Volume per atom and band gap of crystals of space group Cm

Calculations with r2SCAN, run in VASP 6.6.1, supplied the volume per atom and band gap of the 13 crystals of space group Cm collected in the table below. Unlike the other columns, the mean atomic mass needs no calculation of this kind, since it comes straight from the formula.

\begin{tabular}{lrrr}
\hline
crystal & volume per atom (Å³) & mean atomic mass (u) & band gap (eV) \\
\hline
LaLu5ScAlO12 & 13.25 & 63.9 & 4.4 \\
Zr2HfTiO8 & 13.51 & 44.7 & 3.3 \\
Mg2GePbO4 & 13.25 & 49.1 & 1.9 \\
Y3AlGaIn3N8 & 12.62 & 51.2 & 1.4 \\
AlGa3As3P & 22.13 & 61.5 & 1.4 \\
Ti2NbVO8 & 12.36 & 30.6 & 0.5 \\
Au2HgSnSe3S & 27.09 & 122.8 & 0.5 \\
Ta2W4C3N3 & 10.56 & 97.9 & 0.0 \\
Ta3NbO5 & 11.80 & 79.5 & 0.0 \\
Si3SnC2 & 16.03 & 37.8 & 0.0 \\
MoAsP & 15.81 & 67.3 & 0.0 \\
In3SbAsP & 29.58 & 95.4 & 0.0 \\
ZrW3Si5 & 14.97 & 87.0 & 0.0 \\
\hline
\end{tabular}

Comparing the volume per atom with the mean atomic mass reveals no obvious pattern among these crystals. Taken as a group, the 3 crystals that contain phosphorus reach an average volume per atom of 22.51 Å³, whereas the rest average 14.54 Å³. The volume per atom spans a range from 10.56 Å³ for Ta2W4C3N3 up to 29.58 Å³ for In3SbAsP.